**Results for crystals that contain iodine: band gap and refractive index**

This table holds calculated band gap and refractive index for 11 crystals that contain iodine. The calculations used PBE and were run in Quantum ESPRESSO. Measured band gaps are usually larger than those calculated with PBE.

\begin{tabular}{lrrr}
\hline
crystal & structure & band gap (eV) & long-wavelength refractive index \\
\hline
CsLiI2 & P-3m1 & 3.51 & 1.845 \\
Na3SI & R3m & 2.48 & 1.846 \\
RbIO3 & R3m & 2.85 & 1.832 \\
Ca2PI & R-3m & 1.69 & 2.433 \\
TlI & zinc blende & 2.65 & 1.855 \\
Na4H3I & Pm-3m & 2.93 & 1.797 \\
AgI & rock salt & 0.71 & 2.732 \\
Rb2TeI6 & Fm-3m & 1.30 & 2.237 \\
KI & rock salt & 3.88 & 1.676 \\
BaIF & P4/nmm & 4.08 & 1.899 \\
Cs4I3Br & Im-3m & 3.75 & 1.770 \\
\hline
\end{tabular}

The band gap is largest for BaIF (4.08 eV) and smallest for AgI (0.71 eV). Where the refractive index is higher, the band gap is mostly smaller. The tendency does not hold for BaIF and RbIO3. With 1.899 against 1.832, BaIF has the higher refractive index, but its band gap, 4.08 eV, is larger than that of RbIO3, 2.85 eV.